Calculated work function and density of states near the Fermi level for films with (100) faces

So what we're looking at is work function and density of states near the Fermi level for 17 films with (100) faces, all calculated with PBEsol in CP2K 2026.2.

```
crystal         crystal structure                     film  work function (eV)  DOS within 0.2 eV of the Fermi level (states/eV per atom)
LuNi2B2C(100)              I4/mmm                    5.1 Å               4.217                                                       0.52
Nb5V2(100)                   C2/m                    9.3 Å               4.083                                                       1.19
WMoSi4(100)                  C2/m                   15.6 Å               4.612                                                       0.30
La2CuO4(100)               I4/mmm                    4.0 Å               4.532                                                       0.21
MoSi2(100)                      –   8 Å, Mo at the surface               4.805                                                       0.53
LaIr2Si2(100)              P4/nmm                    6.3 Å               4.132                                                       0.54
MnFe3Co(100)                    –  11 Å, Mn at the surface               4.172                                                       0.84
Fe3Ni2Pt(100)                C2/m                    7.7 Å               3.980                                                       0.90
Al2CuPt(100)                 P2_1                    9.5 Å               4.648                                                       0.37
BaNi2AsP(100)                I4mm                    4.0 Å               4.529                                                       0.47
Ga3Co(100)               P4_2/mnm                   15.5 Å               4.594                                                       0.49
RuO2(100)                P4_2/mnm                    8.9 Å               5.820                                                       0.57
NiAg2Sn(100)               Pmn2_1                    6.8 Å               4.686                                                       0.57
K2Au3(100)                   Immm                    9.7 Å               3.105                                                       0.16
Cs2Rb3O10(100)                  –  10 Å, Cs at the surface               3.503                                                       1.91
Sc2Ni2Sn(100)              P4/mbm                    3.5 Å               3.383                                                       0.78
PdSe2(100)                   Pa-3                   15.8 Å               4.960                                                       0.57
```

Among these crystals, RuO2(100) has the largest work function, 5.820 eV, while K2Au3(100) has the smallest, 3.105 eV. So here the work function doesn't follow the density of states near the Fermi level in any obvious way.